Using r2SCAN in VASP, we calculate the change in volume per atom, density of states near the Fermi level and distance to the site's neighbours for each of 17 point defects in crystals that contain silicon. The table shows the values.

\begin{tabular}{lrrrrr}
\hline
crystal & crystal structure & defect & change in volume (\%) & DOS within 0.4 eV of the Fermi level (states/eV per atom) & mean distance to neighbours (Å) \\
\hline
Si5GePb2 & Cmm2 & 25\% Al & -3.30 & 0.19 & 2.47 \\
Si5Sn3 & P3m1 & B-doped, cell of 32 atoms & -2.74 & 0.08 & 2.24 \\
BaSi2 & CdI2 type & Ta-doped, cell of 27 atoms & -2.02 & 0.40 & 2.77 \\
Si6GeC & R3m & Ga-doped, cell of 32 atoms & -0.27 & 0.12 & 2.30 \\
Si3Ge4C & P3m1 & Ga-doped, cell of 32 atoms & -0.13 & 0.10 & 2.33 \\
Ti3NbSi2Ge2 & Pmmm & 12.5\% Al & 0.08 & 0.56 & 2.77 \\
TiVSi4 & P2\_1/m & 6.25\% Zn & 0.16 & 0.35 & 2.73 \\
Si2GeC & Cm & 5.56\% Ga & 0.21 & 0.10 & 2.12 \\
Si5Sn & P3m1 & Al-doped, cell of 36 atoms & 0.29 & 0.08 & 2.57 \\
BaPtSi3 & I4mm & Cs-doped, cell of 25 atoms & 1.07 & 0.32 & 3.41 \\
Nb5Si3 & P6\_3/mcm & 10\% Hf & 1.20 & 0.70 & 2.69 \\
Si4GeSn3 & P-43m & 25\% Ga & 1.48 & 0.31 & 2.58 \\
Si3Sn2C & P3m1 & In-doped, cell of 24 atoms & 1.55 & 0.19 & 2.65 \\
WSiC2 & R3m & 14.3\% Ga & 1.55 & 0.34 & 2.07 \\
CoNiSi4 & P4/mmm & Pt-doped, cell of 24 atoms & 2.93 & 0.18 & 2.44 \\
Si6GeC5 & Pmm2 & 20\% B & 3.45 & 0.05 & 2.03 \\
Mo2Si3Ge & Amm2 & 16.7\% In & 5.74 & 0.26 & 2.75 \\
\hline
\end{tabular}

We see density of states near the Fermi level and distance to the site's neighbours move together in most rows: a crystal with a higher density of states near the Fermi level usually has a larger distance to the site's neighbours. The tendency does not hold for WSiC2 with 14.3% Ga and Al-doped Si5Sn. Although WSiC2 with 14.3% Ga has the higher density of states near the Fermi level of the two, 0.34 states/eV per atom against 0.08 states/eV per atom, its distance to the site's neighbours of 2.07 Å is smaller than the 2.57 Å of Al-doped Si5Sn. A second exception involves Nb5Si3 with 10% Hf and Cs-doped BaPtSi3: Nb5Si3 with 10% Hf has the higher density of states near the Fermi level (0.70 states/eV per atom against 0.32 states/eV per atom), yet its distance to the site's neighbours is smaller than that of Cs-doped BaPtSi3 (2.69 Å against 3.41 Å). Cs-doped BaPtSi3 has the largest distance to the site's neighbours in the table, 3.41 Å, and Si6GeC5 with 20% B has the smallest distance to the site's neighbours, 2.03 Å.